**Crystals of space group P3m1 that contain sulfur: band gaps**

The band gaps in this table were calculated for 12 crystals of space group P3m1 that contain sulfur with HSEsol. The calculations were run in VASP 6.6.1. The calculations start from structures that had been relaxed beforehand with r2SCAN. Unlike the other columns, the mean atomic mass comes from the formula alone and not from the calculations.

```
crystal      mean atomic mass (u)  band gap (eV)
Hg6Te2Se3S                 143.98           0.00
Cd4Hg2SeS5                  90.84           0.73
MgZn5Te5S                   85.11           1.44
Zn3HgSe2S2                  77.35           1.67
Zn6Te2Se3S                  76.37           1.29
Zn2CdSeS2                   64.38           2.15
Mg4Hg2SeS5                  61.47           1.15
Zn5Cd3S8                    57.54           2.20
Mg6Te2Se3S                  55.83           2.36
MgZn3Se2S2                  55.31           2.61
MgZn2SeS2                   49.69           2.70
Mg3Zn3Se2S4                 46.27           2.74
```

As a rule, though with some exceptions, the crystals with the higher mean atomic masses have the smaller band gaps. Not every pair follows the pattern. For Zn3HgSe2S2 and Mg4Hg2SeS5, the mean atomic masses are 77.35 u and 61.47 u, so Zn3HgSe2S2 has the higher mean atomic mass, yet the band gaps are 1.67 eV and 1.15 eV, and the band gap of Zn3HgSe2S2 is the larger one. For the 4 crystals in the table that contain mercury, the mean band gap comes to 0.89 eV. The remaining crystals have a mean of 2.19 eV. Calculations of this kind do not show whether all of these crystals can be made, and some of them exist only on paper.